Below are the product of resistivity and mean free path and Debye temperature for 8 crystals that contain yttrium. All values come from PBEsol calculations that I ran in GPAW.

```
crystal          resistivity × mean free path (×10⁻¹⁶ Ω m²)  elastic Debye temperature (K)
YRh (CsCl type)                                        14.4                          265.9
YSe (rock salt)                                        10.4                          281.9
YZn (CsCl type)                                        10.1                          290.6
YCu (CsCl type)                                        11.1                          302.1
YAs (rock salt)                                        55.4                          353.3
YGa2 (P6/mmm)                                          14.4                          359.2
YS (rock salt)                                          9.7                          387.0
YB2 (P6/mmm)                                           11.3                          804.2
```

Of all entries, YAs shows the largest product of resistivity and mean free path (55.4 ×10⁻¹⁶ Ω m²), while YS shows the smallest product of resistivity and mean free path (9.7 ×10⁻¹⁶ Ω m²). Knowing the product of resistivity and mean free path of a crystal in this set tells me little about its Debye temperature.